### Table of volume per atom and density: crystals that contain hafnium

For 9 crystals that contain hafnium we have calculated the volume per atom and density with PBE, and the runs were done in VASP. The results are tabulated below. No calculation was needed for the mean atomic mass, which is fixed by the formula.

```json
[
  {"crystal": "Sr3HfBi", "structure": "Cm", "mean atomic mass (u)": 130.1, "volume per atom (Å³)": 38.8, "density (g/cm³)": 5.6},
  {"crystal": "HfBe2Si2", "structure": "P-1", "mean atomic mass (u)": 50.5, "volume per atom (Å³)": 14.2, "density (g/cm³)": 5.9},
  {"crystal": "HfC5", "structure": "R-3m", "mean atomic mass (u)": 39.8, "volume per atom (Å³)": 9.4, "density (g/cm³)": 7.0},
  {"crystal": "HfTiH6", "structure": "R-3m", "mean atomic mass (u)": 29.1, "volume per atom (Å³)": 6.7, "density (g/cm³)": 7.2},
  {"crystal": "HfMoO4", "structure": "I4/mmm", "mean atomic mass (u)": 56.4, "volume per atom (Å³)": 10.6, "density (g/cm³)": 8.8},
  {"crystal": "Hf4Cl3", "structure": "P6/mmm", "mean atomic mass (u)": 117.2, "volume per atom (Å³)": 21.6, "density (g/cm³)": 9.0},
  {"crystal": "HfNb3F", "structure": "Pm-3m", "mean atomic mass (u)": 95.2, "volume per atom (Å³)": 17.1, "density (g/cm³)": 9.2},
  {"crystal": "HfC", "structure": "P3m1", "mean atomic mass (u)": 95.3, "volume per atom (Å³)": 13.2, "density (g/cm³)": 12.0},
  {"crystal": "Hf2C", "structure": "antifluorite", "mean atomic mass (u)": 123.0, "volume per atom (Å³)": 15.5, "density (g/cm³)": 13.2}
]
```

For volume per atom, the extremes are Sr3HfBi at 38.8 Å³ and HfTiH6 at 6.7 Å³, the former being the largest and the latter the smallest in the set. There is a general tendency in the table for a larger volume per atom to go with a higher mean atomic mass, although it does not hold for every pair. HfBe2Si2 goes against this: its volume per atom is larger than that of HfMoO4 (14.2 Å³ against 10.6 Å³), yet its mean atomic mass is lower (50.5 u against 56.4 u).